Calculated values of the gap between filled and empty levels and maximum atomic spin moment for 9 point defects in crystals that contain hafnium are collected in the table. The calculations used HSEsol in the unnamed plane-wave code. Before these calculations, the structures had been relaxed with another method, PBE.

```
crystal     crystal structure                                      defect  gap between filled and empty levels (eV)  max. spin moment of an atom (μB)
LaHf2AgO6              Pmn2_1                   N-doped, cell of 40 atoms                                     1.795                             0.485
Sr2ZrHfO6                I4/m                   N-doped, cell of 30 atoms                                     0.000                             0.715
HfCdO3                     Cm  Hf vacancy (7-fold site), cell of 29 atoms                                     0.791                             0.621
ZrHf3O8                    P1                   P-doped, cell of 24 atoms                                     1.698                             0.385
HfZnFe2O6                  R3                Zn vacancy, cell of 39 atoms                                     1.731                             3.978
HfTiO4                   C2/m                Hf vacancy, cell of 35 atoms                                     1.280                             0.492
HfGeO4                   Cmmm                Ge vacancy, cell of 47 atoms                                     0.611                             0.675
MgHfSi2O7                  C2                  Al-doped, cell of 33 atoms                                     1.706                             0.386
Ba2SrHf3O9               Cmmm                   N-doped, cell of 30 atoms                                     2.263                             0.659
```

Of all the crystals listed, the Zn vacancy in HfZnFe2O6 has the largest maximum atomic spin moment (3.978 μB) and P-doped ZrHf3O8 the smallest (0.385 μB). No clear connection between gap between filled and empty levels and maximum atomic spin moment appears among the crystals listed. The Zn vacancy in HfZnFe2O6 and Al-doped MgHfSi2O7 have nearly the same gap between filled and empty levels (1.731 eV and 1.706 eV), but clearly different values of maximum atomic spin moment: 3.978 μB and 0.386 μB.